# Mean nearest-neighbour distance and density of crystals of space group R3m

The table below lists the mean nearest-neighbour distance and density of 15 crystals of space group R3m, which I calculated with PBE in GPAW 26.7.0. I took the mean atomic mass directly from the formula, as it did not come out of the calculations.

```
crystal     mean atomic mass (u)  mean nearest-neighbour distance (Å)  density (g/cm³)
Bi3Sb5                    154.47                                 2.98            7.584
BiSb7                     132.66                                 2.95            6.778
Hg2SeS                    128.05                                 2.63            7.355
Cs4PbTeC                  125.49                                 3.26            3.562
SnTe                      123.16                                 3.19            6.251
SiSn3                      96.05                                 2.69            4.977
CdSnSeS                    85.54                                 2.84            5.864
BaSrHf6O12                 74.39                                 2.16            9.194
KNbSe3                     73.78                                 2.65            4.370
Ga3AlAs4                   66.98                                 2.49            4.657
Na4PbTeC                   62.68                                 2.67            3.150
Sr2ClF3                    44.61                                 2.53            3.576
Na2Li2TeSe                 44.41                                 2.85            2.896
HfSi4GeN8                  33.97                                 1.88            5.799
AlBN2                      16.45                                 1.65            3.264
```

Crystals with a larger mean nearest-neighbour distance mostly had a higher mean atomic mass as well. This did not hold for Na2Li2TeSe compared with Hg2SeS. With a larger mean nearest-neighbour distance of 2.85 Å against 2.63 Å, Na2Li2TeSe still had a lower mean atomic mass, 44.41 u against 128.05 u. Na4PbTeC and BaSrHf6O12 broke the trend as well: Na4PbTeC had the larger mean nearest-neighbour distance (2.67 Å against 2.16 Å), yet its mean atomic mass was lower than that of BaSrHf6O12 (62.68 u against 74.39 u).